Using VASP with r2SCAN, the lattice parameter a, density and formation energy were computed for 7 crystals of the Cu3Au type that contain calcium. The table below summarises the results. The column of mean atomic mass followed from the formula alone and was not part of the calculated results.

```
crystal,a (Å),mean atomic mass (u),density (g/cm³),formation energy (eV/atom)
SrCa3,5.71,51.96,1.9,0.01
CaPb3,4.92,165.42,9.2,-0.41
CaIn3,4.69,96.13,6.2,-0.40
Ba3Ca,6.24,113.02,3.1,0.04
Ca3Ag,5.05,57.03,2.9,0.00
CaSn3,4.74,99.05,6.2,-0.35
CaAg3,4.35,90.92,7.3,-0.11
```

No crystal in the table exceeded Ba3Ca in lattice parameter a (6.24 Å), and none fell below CaAg3 (4.35 Å). A higher formation energy was usually found in the crystals whose lattice parameter a was larger. This tendency did not hold for CaPb3 and CaAg3. Although CaPb3 had the larger lattice parameter a (4.92 Å against 4.35 Å), its formation energy of -0.41 eV/atom was lower than the -0.11 eV/atom of CaAg3.